## Overview of maximum shift of a host atom and outward shift of the neighbours in aluminium vacancies in crystals that contain phosphorus

The table lists the maximum shift of a host atom and outward shift of the neighbours of 10 aluminium vacancies in crystals that contain phosphorus, calculated with GFN1-xTB in tblite 0.8.0.

```
crystal    crystal structure                                               defect  max. shift of a host atom (Å)  mean outward shift of neighbours (Å)
AlGa2As2P               P3m1                         Al vacancy, cell of 23 atoms                          0.066                                 -0.06
Al2InP3                 Imm2                         Al vacancy, cell of 29 atoms                          0.096                                  0.04
Al4SbP3                   Cm           Al vacancy (site 4 of 4), cell of 31 atoms                          0.125                                  0.00
AlIn2P3                 P3m1                         Al vacancy, cell of 23 atoms                          0.144                                  0.07
Al5As2P3                 R3m           Al vacancy (site 2 of 5), cell of 29 atoms                          0.165                                 -0.14
Al2GaAs2P               P3m1  Al vacancy (next to 1 As and 3 P), cell of 23 atoms                          0.175                                 -0.06
Al3As2P                 P3m1          Al vacancy (next to 4 As), cell of 23 atoms                          0.215                                 -0.17
Al2AsP                   R3m  Al vacancy (next to 1 As and 3 P), cell of 51 atoms                          0.266                                 -0.11
AlB3As2P2                R3m                         Al vacancy, cell of 31 atoms                          0.451                                 -0.35
AlInP2                   R3m                         Al vacancy, cell of 27 atoms                          2.214                                 -0.69
```

As a tendency, outward shift of the neighbours and maximum shift of a host atom move in opposite directions across these crystals. Compare the Al vacancy in AlIn2P3 and the Al vacancy in AlGa2As2P: the outward shift of the neighbours is 0.07 Å for the Al vacancy in AlIn2P3 and -0.06 Å for the Al vacancy in AlGa2As2P, yet the maximum shift of a host atom of the Al vacancy in AlIn2P3, 0.144 Å, is larger than that of the Al vacancy in AlGa2As2P, 0.066 Å. Of all entries, the Al vacancy in AlIn2P3 has the largest outward shift of the neighbours, 0.07 Å, and the Al vacancy in AlInP2 the smallest, -0.69 Å.